**Computed change in volume per atom, distance to the site's neighbours and maximum gap near the Fermi level for point defects in crystals that contain cadmium**

For this sheet I ran PBEsol calculations in VASP on 18 point defects in crystals that contain cadmium. The table gives the resulting change in volume per atom, distance to the site's neighbours and maximum gap near the Fermi level.

```
crystal    crystal structure                      defect  change in volume (%)  mean distance to neighbours (Å)  max. gap near the Fermi level (eV)
Mg6CdO7                 R-3m                    4.76% Cl                  5.02                             2.39                                2.12
CsCdBr3             P6_3/mmc  Au-doped, cell of 30 atoms                  0.16                             2.77                                1.54
CdS2                    Pa-3  Se-doped, cell of 24 atoms                  1.03                             2.22                                1.02
AlInCdO4                 R3m  Si-doped, cell of 28 atoms                 -0.02                             1.77                                0.93
CdHgPI                  Pmm2                    12.5% Al                 -0.36                             2.33                                0.89
MgCdSn2P4                I-4  Ag-doped, cell of 32 atoms                 -0.81                             2.46                                0.80
MgCdTe2                P-4m2                      25% In                  2.33                             2.93                                0.78
Zn3CdSeS3                R3m                    16.7% Au                  1.32                             2.46                                0.76
In2CdO4               spinel   F-doped, cell of 28 atoms                  1.83                             2.37                                0.71
ZnCd2Te3               I-4m2  Mn-doped, cell of 30 atoms                  0.35                             2.69                                0.71
CdSnO3                  Pnma  Ga-doped, cell of 40 atoms                 -0.04                             2.47                                0.68
ZnCd3Se4                P3m1                    8.33% Al                 -0.23                             2.44                                0.54
CdSe2                   Pa-3   P-doped, cell of 24 atoms                 -1.14                             2.27                                0.52
Cd3Te2Se               I-4m2                      20% Cl                  1.05                             2.82                                0.47
CdCu2SnS4              I-42m                    12.5% Mg                  2.65                             2.45                                0.44
Cd4Te3Se                Amm2                    6.25% Ga                 -0.19                             2.70                                0.38
Cd3HgS4                P-43m  Au-doped, cell of 32 atoms                 -0.88                             2.45                                0.25
ZnCdSnO4                Imma  Sb-doped, cell of 28 atoms                  1.20                             2.07                                0.22
```

The change in volume per atom ranges from -1.14 % for P-doped CdSe2 up to 5.02 % for Mg6CdO7 with 4.76% Cl. I looked for a connection between the change in volume per atom and the maximum gap near the Fermi level but see none that is clear. The mean change in volume per atom is 2.18 % among the 3 crystals that contain magnesium and 0.45 % among the others.